Crystals that contain palladium and their calculated shear modulus, effective electron mass, maximum zone-centre phonon frequency without LO shift and mean nearest-neighbour distance

Listed in this table are 6 crystals that contain palladium, together with their shear modulus, effective electron mass, maximum zone-centre phonon frequency without LO shift and mean nearest-neighbour distance. All values were calculated with PBEsol using GPAW.

\begin{tabular}{lrrrrr}
\hline
crystal & structure & shear modulus (GPa) & electron mass (mₑ) & max. phonon at Γ, no LO shift (cm⁻¹) & mean nearest-neighbour distance (Å) \\
\hline
CsKPdF6 & F-43m & 7 & 2.665 & 577 & 2.182 \\
Cs2PdF6 & Fm-3m & 6 & 3.114 & 568 & 2.205 \\
Li2PdH4 & I4/mmm & 14 & 0.334 & 1879 & 1.798 \\
TiPdGe & half-Heusler & 56 & 1.113 & 253 & 2.549 \\
HfPdSi & half-Heusler & 64 & 0.647 & 271 & 2.603 \\
HfPdGe & half-Heusler & 60 & 0.631 & 208 & 2.628 \\
\hline
\end{tabular}

Of the crystals in the table, HfPdSi has the highest shear modulus, at 64 GPa, and Cs2PdF6 the lowest, at 6 GPa. In general, a higher shear modulus is accompanied by a larger mean nearest-neighbour distance, though the relation is not strict. An exception is found in Li2PdH4 and Cs2PdF6. The shear modulus of Li2PdH4 is higher (14 GPa against 6 GPa), but its mean nearest-neighbour distance, at 1.798 Å, is smaller than that of Cs2PdF6, at 2.205 Å.